## Mean nearest-neighbour distance and maximum zone-centre phonon frequency without LO shift in a set of crystals that contain germanium

For 10 crystals that contain germanium, the mean nearest-neighbour distance and maximum zone-centre phonon frequency without LO shift were calculated with PET-OMat-S, using UPET, and are listed in the table.

| crystal | structure | mean nearest-neighbour distance (Å) | max. phonon at Γ, no LO shift (cm⁻¹) |
|---|---|---|---|
| Hf3Ge3N8 | R3 | 1.91 | 819.25 |
| Si3Ge2PbC2 | P3m1 | 2.18 | 705.41 |
| MgAl2GeC | P3m1 | 2.29 | 495.33 |
| Pt4Si3Ge | Cm | 2.44 | 394.85 |
| Si5GePb2 | Cm | 2.48 | 417.38 |
| Cu2GeAsP | P4mm | 2.50 | 219.07 |
| GdFe2Ge2 | I4/mmm | 2.51 | 296.78 |
| Zr4Si7Ge | C2 | 2.66 | 341.33 |
| GeSnTe2 | P4/mmm | 3.11 | 87.68 |
| Ba4GeBr4 | P-43m | 3.26 | 120.44 |

Of all entries, Hf3Ge3N8 shows the smallest mean nearest-neighbour distance, 1.91 Å, while Ba4GeBr4 shows the largest, 3.26 Å. In most cases, a crystal whose mean nearest-neighbour distance is larger has a lower maximum zone-centre phonon frequency without LO shift. For Zr4Si7Ge and Cu2GeAsP, the relation is reversed. The mean nearest-neighbour distance of Zr4Si7Ge is larger (2.66 Å against 2.50 Å), but its maximum zone-centre phonon frequency without LO shift is higher (341.33 cm⁻¹ against 219.07 cm⁻¹).